The table below lists linear thermal expansion coefficient at 300 K, elastic constant C11 and elastic constant C12 for 6 crystals that contain strontium, calculated with LDA in VASP.

```
crystal,linear thermal expansion at 300 K (×10⁻⁶/K),C11 (GPa),C12 (GPa)
SrTe (rock salt),14,96.3,10.56
SrSe (rock salt),13,119.9,15.16
SrS (rock salt),12,137.5,18.87
SrCl2 (fluorite),20,81.4,25.59
SrHg (CsCl type),21,57.3,29.92
Sr2NCl (R-3m),14,112.8,35.31
```

Of all entries, SrHg shows the largest linear thermal expansion coefficient at 300 K (21 ×10⁻⁶/K) and SrS the smallest (12 ×10⁻⁶/K). In most pairs of crystals, the one with the larger linear thermal expansion coefficient at 300 K has the lower elastic constant C11. For SrS 12 ×10⁻⁶/K, SrSe 13 ×10⁻⁶/K, SrTe 14 ×10⁻⁶/K, only one element changes, moving down a group, and the linear thermal expansion coefficient at 300 K rises throughout.